### Notes on crystals that contain titanium: elastic constant C44 and shear modulus

Calculations with PET-OMat-S in UPET give the elastic constant C44 and shear modulus of 10 crystals that contain titanium. The table collects the results.

| crystal | structure | C44 (GPa) | shear modulus (GPa) |
|---|---|---|---|
| HfTi4CN4 | R3m | 171.37 | 159 |
| TiNbAl2 | I4/mmm | 117.06 | 67 |
| Ti4Al3CoCu8 | P4/mmm | 93.06 | 38 |
| Ti3Zn5 | P4/mmm | 84.90 | 48 |
| HfTiGe2 | R-3m | 71.85 | 34 |
| Ti2V2CN | I-4m2 | 58.62 | 69 |
| Ti3CoSi8 | Pm-3m | 44.26 | 36 |
| TiMn2SnO6 | R3 | 40.67 | 52 |
| Ti5W3 | Im-3m | 35.06 | 28 |
| TiSn3Te4S4 | R3m | 1.33 | 4 |

On the whole, the shear modulus is higher where the elastic constant C44 is higher. This is a tendency, not a law. Ti4Al3CoCu8 is an exception. Its elastic constant C44 is higher than that of Ti2V2CN (93.06 GPa against 58.62 GPa). Yet its shear modulus, 38 GPa, is lower than that of Ti2V2CN, 69 GPa. Another exception appears when HfTiGe2 is compared with TiMn2SnO6. HfTiGe2 has a higher elastic constant C44 (71.85 GPa against 40.67 GPa). Its shear modulus is still lower (34 GPa against 52 GPa).